We begin with a table of 11 crystals that contain hafnium. It shows the mean nearest-neighbour distance, shear modulus and formation energy of each crystal, calculated in UPET with PET-OMAD-S.

```
crystal             mean nearest-neighbour distance (Å)  shear modulus (GPa)  formation energy (eV/atom)
HfSnS4 (C2/c)                                     2.467                 19.0                     -0.8575
Zr2Hf2CN3 (Cm)                                    2.251                150.5                     -1.7599
HfW3Si4 (Pmm2)                                    2.523                 59.3                     -0.2037
ZrHf3As3C (Amm2)                                  2.469                 73.2                     -0.9689
Hf4AlN3 (P6_3/mmc)                                2.319                113.9                     -1.5644
HfTiN (Cmmm)                                      2.119                124.0                     -1.4327
Hf3TiAlSi3 (Pm)                                   2.555                 81.9                     -0.7562
HfSnS4 (P2_1)                                     2.500                 31.9                     -0.8761
ZrHfTiN3 (Imm2)                                   2.186                141.2                     -1.9270
ZrHf3N4 (C2/c)                                    2.238                149.0                     -1.9526
Hf2Mo3N5 (R-3m)                                   2.179                 54.4                     -0.9215
```

In most cases, a crystal whose formation energy is higher has a shear modulus that is lower. The trend does not hold for Hf3TiAlSi3 and Hf2Mo3N5. Although the formation energy of Hf3TiAlSi3 is higher (-0.7562 eV/atom compared with -0.9215 eV/atom), its shear modulus of 81.9 GPa is higher than the 54.4 GPa of Hf2Mo3N5. A further exception concerns HfW3Si4 and HfSnS4 (C2/c): HfW3Si4 has the higher formation energy (-0.2037 eV/atom against -0.8575 eV/atom), yet its shear modulus is higher than that of HfSnS4 (C2/c) (59.3 GPa against 19.0 GPa). Of the crystals in the table, Zr2Hf2CN3 has the highest shear modulus, 150.5 GPa, and HfSnS4 (C2/c) has the lowest, 19.0 GPa. It is useful to divide the table into two groups. For the 6 crystals that contain nitrogen, the mean shear modulus is 122.2 GPa. For the other crystals it is 53.1 GPa.